Below are 17 crystals with the rock-salt structure. The columns give their mean nearest-neighbour distance, band gap and density of states near the Fermi level. These values come from SCAN calculations in GPAW.

```json
[
  {"crystal": "ScSe", "mean nearest-neighbour distance (Å)": 2.730, "band gap (eV)": 0.00, "DOS within 0.2 eV of the Fermi level (states/eV per atom)": 0.59},
  {"crystal": "YSb", "mean nearest-neighbour distance (Å)": 3.089, "band gap (eV)": 0.00, "DOS within 0.2 eV of the Fermi level (states/eV per atom)": 0.12},
  {"crystal": "SnAs", "mean nearest-neighbour distance (Å)": 2.871, "band gap (eV)": 0.00, "DOS within 0.2 eV of the Fermi level (states/eV per atom)": 0.32},
  {"crystal": "GaAs", "mean nearest-neighbour distance (Å)": 2.661, "band gap (eV)": 0.00, "DOS within 0.2 eV of the Fermi level (states/eV per atom)": 0.53},
  {"crystal": "ScS", "mean nearest-neighbour distance (Å)": 2.604, "band gap (eV)": 0.00, "DOS within 0.2 eV of the Fermi level (states/eV per atom)": 0.51},
  {"crystal": "YBi", "mean nearest-neighbour distance (Å)": 3.139, "band gap (eV)": 0.00, "DOS within 0.2 eV of the Fermi level (states/eV per atom)": 0.14},
  {"crystal": "ZrN", "mean nearest-neighbour distance (Å)": 2.287, "band gap (eV)": 0.00, "DOS within 0.2 eV of the Fermi level (states/eV per atom)": 0.32},
  {"crystal": "VCl", "mean nearest-neighbour distance (Å)": 2.652, "band gap (eV)": 0.00, "DOS within 0.2 eV of the Fermi level (states/eV per atom)": 0.80},
  {"crystal": "CdO", "mean nearest-neighbour distance (Å)": 2.350, "band gap (eV)": 0.00, "DOS within 0.2 eV of the Fermi level (states/eV per atom)": 0.01},
  {"crystal": "YS", "mean nearest-neighbour distance (Å)": 2.759, "band gap (eV)": 0.00, "DOS within 0.2 eV of the Fermi level (states/eV per atom)": 0.44},
  {"crystal": "SnBi", "mean nearest-neighbour distance (Å)": 3.140, "band gap (eV)": 0.00, "DOS within 0.2 eV of the Fermi level (states/eV per atom)": 0.52},
  {"crystal": "SnSb", "mean nearest-neighbour distance (Å)": 3.055, "band gap (eV)": 0.00, "DOS within 0.2 eV of the Fermi level (states/eV per atom)": 0.46},
  {"crystal": "HfN", "mean nearest-neighbour distance (Å)": 2.254, "band gap (eV)": 0.00, "DOS within 0.2 eV of the Fermi level (states/eV per atom)": 0.29},
  {"crystal": "AgF", "mean nearest-neighbour distance (Å)": 2.457, "band gap (eV)": 0.00, "DOS within 0.2 eV of the Fermi level (states/eV per atom)": 0.53},
  {"crystal": "CdTe", "mean nearest-neighbour distance (Å)": 3.023, "band gap (eV)": 0.00, "DOS within 0.2 eV of the Fermi level (states/eV per atom)": 0.37},
  {"crystal": "InAs", "mean nearest-neighbour distance (Å)": 2.832, "band gap (eV)": 0.00, "DOS within 0.2 eV of the Fermi level (states/eV per atom)": 0.54},
  {"crystal": "ZnTe", "mean nearest-neighbour distance (Å)": 2.840, "band gap (eV)": 0.00, "DOS within 0.2 eV of the Fermi level (states/eV per atom)": 0.45}
]
```

In this table, the mean nearest-neighbour distance and the density of states near the Fermi level show no clear relation. The series SnAs 2.871 Å, SnSb 3.055 Å, SnBi 3.140 Å replaces one element by the next in its group. Each step raises the mean nearest-neighbour distance. SnBi has the largest mean nearest-neighbour distance in the table, at 3.140 Å. HfN has the smallest, at 2.254 Å. The mean nearest-neighbour distance hardly differs between YBi and SnBi. It is 3.139 Å and 3.140 Å. The density of states near the Fermi level is clearly different, at 0.14 states/eV per atom and 0.52 states/eV per atom.